### Crystals of space group R3m: formation energy, density of states near the Fermi level and volume per atom

The table lists 11 crystals of space group R3m together with their formation energy, density of states near the Fermi level and volume per atom, calculated with rev-vdW-DF2 in CP2K. No calculation enters the mean atomic mass, which is given by the formula of each crystal.

```json
[
  {"crystal": "GeSnPb8", "formation energy (eV/atom)": 0.256, "DOS within 0.2 eV of the Fermi level (states/eV per atom)": 0.282, "mean atomic mass (u)": 185, "volume per atom (Å³)": 40.610},
  {"crystal": "Hg4SnTe4Se", "formation energy (eV/atom)": -0.113, "DOS within 0.2 eV of the Fermi level (states/eV per atom)": 0.390, "mean atomic mass (u)": 151, "volume per atom (Å³)": 28.918},
  {"crystal": "HfSiSnC", "formation energy (eV/atom)": 0.270, "DOS within 0.2 eV of the Fermi level (states/eV per atom)": 0.550, "mean atomic mass (u)": 84, "volume per atom (Å³)": 17.698},
  {"crystal": "GeSn5C4", "formation energy (eV/atom)": 0.842, "DOS within 0.2 eV of the Fermi level (states/eV per atom)": 0.198, "mean atomic mass (u)": 71, "volume per atom (Å³)": 19.029},
  {"crystal": "Li2Au", "formation energy (eV/atom)": -0.242, "DOS within 0.2 eV of the Fermi level (states/eV per atom)": 0.349, "mean atomic mass (u)": 70, "volume per atom (Å³)": 16.950},
  {"crystal": "NbMoSe2S2", "formation energy (eV/atom)": -0.921, "DOS within 0.2 eV of the Fermi level (states/eV per atom)": 0.471, "mean atomic mass (u)": 68, "volume per atom (Å³)": 19.986},
  {"crystal": "TaSiC2", "formation energy (eV/atom)": 0.351, "DOS within 0.2 eV of the Fermi level (states/eV per atom)": 0.418, "mean atomic mass (u)": 58, "volume per atom (Å³)": 12.726},
  {"crystal": "Si7GeSn2", "formation energy (eV/atom)": 0.131, "DOS within 0.2 eV of the Fermi level (states/eV per atom)": 0.058, "mean atomic mass (u)": 51, "volume per atom (Å³)": 23.637},
  {"crystal": "NbSiC2", "formation energy (eV/atom)": 0.365, "DOS within 0.2 eV of the Fermi level (states/eV per atom)": 0.551, "mean atomic mass (u)": 36, "volume per atom (Å³)": 12.759},
  {"crystal": "Si2GeC2", "formation energy (eV/atom)": 0.262, "DOS within 0.2 eV of the Fermi level (states/eV per atom)": 0.116, "mean atomic mass (u)": 31, "volume per atom (Å³)": 12.730},
  {"crystal": "GeSnC8", "formation energy (eV/atom)": 1.173, "DOS within 0.2 eV of the Fermi level (states/eV per atom)": 0.164, "mean atomic mass (u)": 29, "volume per atom (Å³)": 8.946}
]
```

Crystals with a higher mean atomic mass tend to have a larger volume per atom as well. An exception is HfSiSnC compared with Si7GeSn2. Although HfSiSnC has the higher mean atomic mass, 84 u against 51 u, its volume per atom of 17.698 Å³ is smaller than the 23.637 Å³ of Si7GeSn2. Averaged over the 6 crystals that contain carbon, the volume per atom is 13.981 Å³, compared with 26.020 Å³ for the others.